Below you'll find the effective hole mass and effective electron mass of 14 crystals that contain sulfur. Everything was calculated in GPAW 26.7.0 at the WC level. The atomic positions and cells were relaxed with PBEsol first. The mean atomic mass is fixed by the formula alone and isn't an output of the calculations.

```
crystal             hole mass (mₑ)  mean atomic mass (u)  electron mass (mₑ)
Ba2InSbS5 (Cmc2_1)            0.70                    75                0.27
TiSeS (I2_12_12_1)            0.76                    53                1.31
Zn2HgS3 (P3m1)                0.27                    71                0.10
Zn3CdSeS3 (Pm)                0.35                    60                0.13
KYHf2S6 (Amm2)                0.81                    68                0.48
Mg2SeS (P4/mmm)               0.41                    40                0.31
Zn6TeS5 (P31m)                0.38                    57                0.16
CdS (P6_3mc)                  0.28                    72                0.11
Cd4Te2SeS (Pmm2)              0.13                   102                0.05
Zn2Pb2SeS3 (P3m1)             0.51                    90                0.41
ZnS (P6_3mc)                  0.39                    49                0.17
Mg2HgS3 (P3m1)                0.35                    58                0.15
Zn2SO (Cm)                    0.43                    45                0.16
Cd2SeS (R3m)                  0.18                    84                0.07
```

There's a general trend here: the larger the effective hole mass, the larger the effective electron mass, more or less. It doesn't hold for Zn2SO compared with ZnS. Its effective hole mass is larger (0.43 mₑ against 0.39 mₑ), yet its effective electron mass, at 0.16 mₑ, is smaller than that of ZnS, at 0.17 mₑ. Of all the crystals listed, TiSeS comes out with the largest effective electron mass, 1.31 mₑ, while Cd4Te2SeS has the smallest, 0.05 mₑ. Not all of these crystals are known to be makeable. Some exist only on paper, and calculations like these don't settle the question.